The table lists the substitution energy and distance to the site's neighbours of 11 point defects in crystals that contain gallium. We calculate all values with MACE-MPA-0 in MACE.

| crystal | crystal structure | defect | substitution energy (eV) | mean distance to neighbours (Å) |
|---|---|---|---|---|
| Al4Ga2Sb3As2P | Pm | Si-doped, cell of 24 atoms | 0.8 | 2.4912 |
| AlGa3P2N2 | Cm | C-doped, cell of 32 atoms | 1.7 | 2.0051 |
| AlGaB4N6 | Cm | Sn-doped, cell of 72 atoms | 6.4 | 1.9557 |
| Al3GaAs2P2 | Pm | Si-doped, cell of 32 atoms | 0.9 | 2.3512 |
| GaAl3N4 | P-43m | C-doped, cell of 32 atoms | 3.4 | 1.9300 |
| ZnAlGaS4 | I-4 | B-doped, cell of 35 atoms | 2.1 | 1.9832 |
| Al3GaO6 | R3 | Hg-doped, cell of 40 atoms | 6.0 | 2.2578 |
| LiGa2Pd | Heusler | Ge-doped, cell of 32 atoms | 0.4 | 2.6923 |
| Ta2GaC | P6_3/mmc | Zr-doped, cell of 32 atoms | -0.5 | 2.2908 |
| Ga2AsP | R3m | C-doped, cell of 32 atoms | 2.3 | 2.0763 |
| Ti3Ga | P6_3/mmc | W-doped, cell of 24 atoms | 0.2 | 2.8551 |

The distance to the site's neighbours ranges from 1.9300 Å for C-doped GaAl3N4 to 2.8551 Å for W-doped Ti3Ga. A higher substitution energy mostly goes with a smaller distance to the site's neighbours in this set. One exception is Hg-doped Al3GaO6: its substitution energy is higher than that of B-doped ZnAlGaS4 (6.0 eV against 2.1 eV), yet its distance to the site's neighbours is larger (2.2578 Å against 1.9832 Å). We split the table into the 3 crystals that contain nitrogen and the others. Their mean distance to the site's neighbours is 1.9636 Å and 2.3747 Å, respectively.